This table holds calculated values of the mean nearest-neighbour distance and lattice parameter b for 19 crystals of space group Pmmn that contain nitrogen. The calculations were done in MACE 0.3.16 at the MACE-MPA-0 level. We should keep in mind that the mean atomic mass comes from the formula alone, not from the calculations.

```
crystal,mean nearest-neighbour distance (Å),b (Å),mean atomic mass (u)
InBN2,1.614,6.314,38.4
ZrHfN2,2.266,5.456,74.4
HfMoN2,2.181,5.424,75.6
HfNbN2,2.231,5.399,74.9
HfVN2,2.151,5.264,64.4
Zr2HfN3,2.267,4.585,67.2
Hf2CN,2.267,4.564,95.7
ScGaN2,2.137,4.516,35.7
ZrTiN2,2.167,4.469,41.8
Nb3CN2,2.200,4.452,53.1
InAlN2,2.102,4.437,42.5
ScAlN2,2.093,4.401,25.0
ScTiN2,2.150,4.364,30.2
Ti2CN,2.122,4.271,30.4
GaAlN2,2.055,4.149,31.2
Al2RuN3,2.012,4.127,32.8
Al2GaN3,2.041,4.116,27.6
TiAl2N3,2.035,4.114,24.0
TiAlN2,2.041,4.104,25.7
```

There is a general tendency for the mean atomic mass to be higher in crystals whose lattice parameter b is larger. An exception appears with InBN2 and Hf2CN. The mean atomic mass of InBN2 is lower (38.4 u, against 95.7 u for Hf2CN), even though InBN2 has the larger lattice parameter b (6.314 Å, against 4.564 Å). ScAlN2 and Al2RuN3 form a further exception. The lattice parameter b of ScAlN2 is larger (4.401 Å against 4.127 Å for Al2RuN3), while the mean atomic mass of ScAlN2 is lower, with 25.0 u against 32.8 u. If we separate out the 7 crystals that contain aluminium, their lattice parameter b averages 4.207 Å. For the rest, the average is 4.923 Å. Although Zr2HfN3 and ScGaN2 share nearly the same lattice parameter b, 4.585 Å and 4.516 Å, they differ clearly in mean atomic mass, which is 67.2 u for Zr2HfN3 and 35.7 u for ScGaN2.